For 8 crystals that contain barium, the table reports the basal-plane Drude plasma energy, c-axis product of resistivity and mean free path and shear modulus. All entries come from PBEsol calculations that we run in the unnamed code.

```
crystal	basal-plane Drude plasma energy (eV)	c-axis product of resistivity and mean free path (×10⁻¹⁶ Ω m²)	shear modulus (GPa)
BaAl2AuGe (I4mm)	4.30	50.806	40.4
BaIn2AuGe (I4mm)	4.83	40.629	25.1
BaMgAl3 (I-4m2)	4.21	30.043	35.7
BaMgGa3 (I-4m2)	4.26	24.475	33.1
BaGa3Pt (I4mm)	5.48	23.275	31.1
BaZn2Ni (R3m)	5.25	20.137	17.5
BaZn3Ga (I4mm)	4.84	15.807	22.6
BaLi5 (P6/mmm)	2.51	10.358	4.6
```

The highest shear modulus belongs to BaAl2AuGe (40.4 GPa) and the lowest shear modulus to BaLi5 (4.6 GPa). A larger c-axis product of resistivity and mean free path mostly goes with a higher shear modulus in this set. One exception is BaIn2AuGe: its c-axis product of resistivity and mean free path is larger than that of BaMgGa3 (40.629 ×10⁻¹⁶ Ω m² against 24.475 ×10⁻¹⁶ Ω m²), yet its shear modulus is lower (25.1 GPa against 33.1 GPa).